## The density of states near the Fermi level and Fermi velocity of crystals that contain nickel

For 8 crystals that contain nickel, the density of states near the Fermi level and Fermi velocity were calculated with r2SCAN using VASP, and the results are collected in the table below. Prior to these calculations, the crystal structures were relaxed with PBE. Unlike the other columns, the mean atomic mass is not calculated but is determined by the formula alone.

| crystal | structure | DOS within 0.2 eV of the Fermi level (states/eV per atom) | mean atomic mass (u) | mean Fermi velocity (×10⁵ m/s) |
|---|---|---|---|---|
| Ni2BrN | P3m1 | 1.0 | 52.82 | 2.3 |
| YNbZnNi | Pm | 0.9 | 76.47 | 2.0 |
| TiZnNiCu | P4mm | 0.6 | 58.87 | 3.4 |
| NiAg2Sn | Heusler | 0.5 | 98.29 | 6.5 |
| MnNi | CsCl type | 0.5 | 56.82 | 4.8 |
| MgNiBi | half-Heusler | 0.5 | 97.33 | 6.7 |
| NiGe | CsCl type | 0.5 | 65.66 | 6.7 |
| Al2NiCu | R3m | 0.4 | 44.05 | 5.4 |

A tendency can be observed for the density of states near the Fermi level to be lower in crystals whose Fermi velocity is higher, though not without exceptions. Compared with Al2NiCu, MgNiBi has the higher Fermi velocity (6.7 ×10⁵ m/s against 5.4 ×10⁵ m/s) and nevertheless the higher density of states near the Fermi level (0.5 states/eV per atom against 0.4 states/eV per atom), contrary to the tendency.